Films that contain tungsten and their calculated electron affinity, surface energy, minimum direct gap and ionisation energy

For 9 films that contain tungsten, the electron affinity, surface energy, minimum direct gap and ionisation energy were calculated with PBE, using VASP, and the results are collected in the table.

| crystal | crystal structure | film | electron affinity (eV) | surface energy (J/m²) | minimum direct gap (eV) | ionisation energy (eV) |
|---|---|---|---|---|---|---|
| Sr2MgWO6(100) | I4/m | 5.6 Å | 2.132 | 1.0 | 2.7 | 4.847 |
| Li2WGeO6(11-20) | R-3 | 10.1 Å | 4.412 | 0.9 | 2.2 | 6.560 |
| WO3(100) | P4/ncc | 10.7 Å | 7.177 | 0.8 | 1.4 | 8.613 |
| AlGaWO6(100) | P-42_1m | 9.2 Å | 6.126 | 1.0 | 1.4 | 7.533 |
| ZnWO4(001) | P2/c | 5.0 Å | 3.973 | 0.5 | 3.9 | 7.827 |
| Sr2ZnWO6(010) | P2_1/c | 5.7 Å | 2.186 | 0.8 | 3.1 | 5.210 |
| WPbO4(001) | I4_1/a | 6.1 Å | 3.745 | 0.2 | 3.7 | 7.349 |
| In2WO6(001) | P4_2/mnm | 4.8 Å | 4.280 | 1.3 | 0.9 | 5.172 |
| TiWO5(100) | Pmn2_1 | 3.8 Å | 4.283 | 0.4 | 2.7 | 6.953 |

In most pairs of crystals, the one with the higher surface energy has the smaller minimum direct gap. Sr2MgWO6(100) and WO3(100) go against this tendency: Sr2MgWO6(100) has the higher surface energy (1.0 J/m² against 0.8 J/m²), yet its minimum direct gap is larger, 2.7 eV against 1.4 eV. In the minimum direct gap column, the top value is found for ZnWO4(001) and the bottom value for In2WO6(001), 3.9 eV and 0.9 eV respectively.